Calculations with GFN1-xTB in tblite 0.8.0 give the Young's modulus and longitudinal speed of sound of the 12 crystals of space group Imm2 that contain phosphorus shown in the table.

| crystal | Young's modulus (GPa) | longitudinal speed of sound (km/s) |
|---|---|---|
| In5As3P2 | 49.38 | 3.98 |
| In5As2P3 | 55.47 | 4.21 |
| In5AsP3N | 57.34 | 4.27 |
| In5AsP4 | 62.26 | 4.46 |
| Al3Ga2As4P | 79.34 | 5.06 |
| Al2InP3 | 83.37 | 5.96 |
| Ga2In3P5 | 83.40 | 5.12 |
| Al5As2P3 | 88.24 | 6.26 |
| Ga3AsP2 | 89.00 | 5.17 |
| Al3AsP2 | 90.69 | 6.44 |
| Ga2InP3 | 91.53 | 5.38 |
| B5SbAs2P2 | 279.89 | 7.96 |

The Young's modulus and the longitudinal speed of sound tend to rise together: where the Young's modulus is higher, the longitudinal speed of sound is usually higher too. The trend does not hold for every pair. Ga3AsP2 has the higher Young's modulus (89.00 GPa against 83.37 GPa), yet its longitudinal speed of sound is lower than that of Al2InP3 (5.17 km/s against 5.96 km/s).

At one end of the Young's modulus range stands B5SbAs2P2 with 279.89 GPa. At the other end stands In5As3P2 with 49.38 GPa. Of the crystals in the table, 7 contain indium. Their mean Young's modulus is 68.96 GPa, against 125.43 GPa for the others.